Calculated elastic constant C12, maximum zone-centre phonon frequency without LO shift, elastic constant C11 and elastic constant C44 of crystals of space group P-6m2

For this entry we calculated the elastic constant C12, maximum zone-centre phonon frequency without LO shift, elastic constant C11 and elastic constant C44 of 9 crystals of space group P-6m2, using LDA as implemented in SIESTA.

```
crystal  C12 (GPa)  max. phonon at Γ, no LO shift (cm⁻¹)  C11 (GPa)  C44 (GPa)
HfWN2        211.8                                   606        630     219.67
B2PN         239.4                                  1376        472      12.70
BAs          105.0                                   839        343       5.90
TiMoS4        67.2                                   445        204      13.81
WPCl          69.3                                   351        186      35.19
ZrWS4         83.8                                   418        179      10.87
Al2SeS        28.0                                   493        106       9.74
MgZnSe2       70.5                                   328         89      27.01
In2SeS        26.4                                   285         75      11.92
```

Where the maximum zone-centre phonon frequency without LO shift is higher, the elastic constant C11 is usually higher too. Take Al2SeS (maximum zone-centre phonon frequency without LO shift 493 cm⁻¹, elastic constant C11 106 GPa) and WPCl (maximum zone-centre phonon frequency without LO shift 351 cm⁻¹, elastic constant C11 186 GPa). The first has the higher maximum zone-centre phonon frequency without LO shift, but its elastic constant C11 is lower, which goes against the trend. The maximum zone-centre phonon frequency without LO shift ranges from 285 cm⁻¹ for In2SeS up to 1376 cm⁻¹ for B2PN.